## Point defects in crystals that contain aluminium, outward shift of the neighbours, maximum shift of a host atom, defect formation energy and density of states near the Fermi level

For 12 point defects in crystals that contain aluminium, the table gives the outward shift of the neighbours, maximum shift of a host atom, defect formation energy and density of states near the Fermi level as calculated with r2SCAN in VASP 6.6.1.

| crystal | crystal structure | defect | mean outward shift of neighbours (Å) | max. shift of a host atom (Å) | defect formation energy (eV) | DOS within 0.4 eV of the Fermi level (states/eV per atom) |
|---|---|---|---|---|---|---|
| AlInB2P4 | R3m | P vacancy (next to 1 Al and 3 B), cell of 31 atoms | 0.59 | 0.93 | 3.467 | 0.13 |
| Al3Ga3PN5 | P3m1 | Ga vacancy (site 1 of 3), cell of 35 atoms | 0.33 | 0.38 | 4.500 | 0.22 |
| HfAlNi | P-62m | Ni vacancy (6-fold site), cell of 26 atoms | −0.19 | 0.26 | 1.714 | 0.47 |
| Al3Cu3Ir2 | P3m1 | Ir vacancy (next to 4 Al and 7 Cu), cell of 31 atoms | −0.09 | 0.26 | 1.634 | 0.37 |
| TiAl3 | I4/mmm | Ti vacancy, cell of 35 atoms | −0.02 | 0.15 | 0.938 | 0.42 |
| YAlSi | Cmcm | Al-on-Y antisite, cell of 36 atoms | −0.03 | 0.13 | 3.437 | 0.31 |
| AlIn2SbP2 | P-3m1 | Al vacancy, cell of 23 atoms | 0.13 | 0.13 | 1.916 | 0.36 |
| TaNb2Al9 | Immm | Nb vacancy, cell of 35 atoms | −0.03 | 0.12 | 2.847 | 0.20 |
| TiTaAl6 | P4/mmm | Ti vacancy, cell of 31 atoms | −0.01 | 0.11 | 2.879 | 0.29 |
| MgAlB4 | Immm | Mg vacancy, cell of 23 atoms | −0.02 | 0.08 | 2.121 | 0.19 |
| NbAlWC | P-6m2 | Nb-on-W antisite, cell of 32 atoms | 0.02 | 0.06 | −1.351 | 0.40 |
| Nb3Al | Pm-3n | Nb-on-Al antisite, cell of 32 atoms | 0.02 | 0.03 | 0.697 | 1.07 |

The defect formation energy tends to fall as the density of states near the Fermi level rises. An exception: the Al-on-Y antisite in YAlSi, with a higher density of states near the Fermi level than the Mg vacancy in MgAlB4 (0.31 states/eV per atom against 0.19 states/eV per atom), has a defect formation energy of 3.437 eV, which is higher than the 2.121 eV of the Mg vacancy in MgAlB4. Of the crystals in the table, 3 contain niobium. Their mean density of states near the Fermi level is 0.56 states/eV per atom, against 0.31 states/eV per atom for the remaining ones. Highest value of density of states near the Fermi level: the Nb-on-Al antisite in Nb3Al, 1.07 states/eV per atom. Lowest value: the P vacancy in AlInB2P4, 0.13 states/eV per atom.